**Crystals of two elements and their calculated volume per atom, formation energy, lattice thermal conductivity at 300 K and bulk modulus**

This table contains the volume per atom, formation energy, lattice thermal conductivity at 300 K and bulk modulus of 19 crystals of two elements. All values were obtained from calculations with PBEsol in VASP.

```
crystal    structure  volume per atom (Å³)  formation energy (eV/atom)  lattice thermal conductivity at 300 K (W/(m K))  bulk modulus (GPa)
SrCl2       fluorite                27.575                     -2.5544                                             2.79               38.21
MgTe       rock salt                25.762                     -0.8236                                             5.65               50.36
CdS           P6_3mc                24.812                     -0.6202                                            11.64               61.88
SnS2           Fd-3m                23.124                     -0.4321                                             6.16               41.21
MgS      zinc blende                22.542                     -1.4129                                            32.93               58.47
MgS         wurtzite                22.521                     -1.4223                                            29.75               58.20
HfS2           Fd-3m                22.045                     -1.5994                                             4.90               46.04
SiGe2       I4_1/amd                21.722                      0.0103                                            52.90               76.99
Si9Sn           Imm2                21.242                      0.0469                                            33.27               85.78
Si3Ge           P3m1                20.618                      0.0146                                            59.42               87.54
PtS         P4_2/mmc                18.308                     -0.4554                                            56.28              149.09
SrO        rock salt                16.914                     -2.8314                                            12.27               93.92
HfC      zinc blende                15.574                     -0.2928                                            54.09              167.01
OsP2            Pnnm                14.597                     -0.5948                                            43.99              230.30
BeS         wurtzite                14.198                     -1.0942                                           149.70               96.67
BeS      zinc blende                14.175                     -1.0998                                           183.34               96.94
CaO        rock salt                13.618                     -3.0893                                            26.20              115.88
TiO2            Pbcn                10.166                     -3.1515                                             7.24              222.53
SiC3           P-4m2                 7.947                      0.4076                                           227.79              289.16
```

As a general tendency, rather than a rule, the crystals with a higher bulk modulus are also those with a higher lattice thermal conductivity at 300 K. Compared with SiGe2, TiO2 has the higher bulk modulus (222.53 GPa against 76.99 GPa) and nevertheless the lower lattice thermal conductivity at 300 K (7.24 W/(m K) against 52.90 W/(m K)), contrary to the tendency.